Crystals that contain oxygen: volume per atom and density

Here we look at 14 crystals that contain oxygen. Their volume per atom and density were calculated in VASP 6.6.1 with HSE06, and the table below shows the results. Keep in mind that the mean atomic mass needs no calculation at all: the formula alone determines it.

| crystal | volume per atom (Å³) | density (g/cm³) | mean atomic mass (u) |
|---|---|---|---|
| Sr2SeO (P4/mmm) | 25.0 | 4.49 | 68 |
| Sr2SO (P4/mmm) | 23.0 | 4.03 | 56 |
| BaO (rock salt) | 21.6 | 5.89 | 77 |
| SnO (P4/nmm) | 18.1 | 6.19 | 67 |
| MgHgO2 (P-4m2) | 14.5 | 7.38 | 64 |
| SiO2 (P4_32_12) | 14.2 | 2.34 | 20 |
| CaO (rock salt) | 13.9 | 3.35 | 28 |
| CeO2 (fluorite) | 13.1 | 7.28 | 57 |
| MgO (zinc blende) | 11.9 | 2.82 | 20 |
| MnO (WC type) | 11.1 | 5.32 | 35 |
| SiO (CsCl type) | 10.9 | 3.35 | 22 |
| MnO (CsCl type) | 10.4 | 5.68 | 35 |
| H4CN2O (P-42_1m) | 9.1 | 1.37 | 8 |
| Li2O (antifluorite) | 7.9 | 2.10 | 10 |

Crystals with a higher mean atomic mass tend to have a larger volume per atom as well. You can see an exception in MnO (WC type) and SiO2: MnO (WC type) has the higher mean atomic mass of the two, 35 u compared with 20 u, and still its volume per atom (11.1 Å³) is smaller than that of SiO2 (14.2 Å³). Another counterexample is found in MnO (CsCl type) and MgO, since MnO (CsCl type) has the higher mean atomic mass of the two (35 u, compared with 20 u for MgO) and yet its volume per atom, 10.4 Å³, is smaller than the 11.9 Å³ of MgO. The volume per atom is largest for Sr2SeO, at 25.0 Å³, and smallest for Li2O, at 7.9 Å³.